# Table of defect formation energy, outward shift of the neighbours, maximum shift of a host atom and maximum gap near the Fermi level for point defects in crystals that contain silver

Calculated values of the defect formation energy, outward shift of the neighbours, maximum shift of a host atom and maximum gap near the Fermi level follow for 8 point defects in crystals that contain silver. The method is r2SCAN+D3(BJ)-ATM, and the program is the unnamed code.

```
crystal     crystal structure                              defect  defect formation energy (eV)  mean outward shift of neighbours (Å)  max. shift of a host atom (Å)  max. gap near the Fermi level (eV)
AgCNO                    Cmcm         N vacancy, cell of 31 atoms                         -0.77                                  -0.6                          1.575                                1.78
CuAgBr2                 P-4m2        Br vacancy, cell of 31 atoms                          2.25                                  -1.0                          1.175                                1.80
InAgGeSe4                 I-4        In vacancy, cell of 34 atoms                          3.80                                  -0.7                          1.083                                0.67
SrAgBiSe3              P2_1/m        Bi vacancy, cell of 23 atoms                          3.51                                   0.0                          0.295                                1.74
Ga2Ag2Te3S                 C2        Ag vacancy, cell of 31 atoms                          0.76                                  -0.2                          0.270                                1.13
ScZrAgSe4                Imma        Zr vacancy, cell of 27 atoms                          7.72                                   0.0                          0.240                                0.45
In2CuAgS4               P-4m2        Ag vacancy, cell of 31 atoms                          0.68                                  -0.2                          0.166                                0.77
In5AgSe4S4              P-42m  S-on-Se antisite, cell of 28 atoms                         -0.18                                   0.0                          0.080                                0.67
```

A larger maximum shift of a host atom generally goes with a larger maximum gap near the Fermi level. Compare the In vacancy in InAgGeSe4 with the Ag vacancy in Ga2Ag2Te3S: the maximum shift of a host atom is 1.083 Å and 0.270 Å, so the In vacancy in InAgGeSe4 has the larger maximum shift of a host atom. The maximum gap near the Fermi level of the In vacancy in InAgGeSe4 (0.67 eV) is nevertheless smaller than that of the Ag vacancy in Ga2Ag2Te3S (1.13 eV). Averaged over the 3 crystals that contain indium, the maximum gap near the Fermi level is 0.70 eV. Averaged over the others, it is 1.38 eV.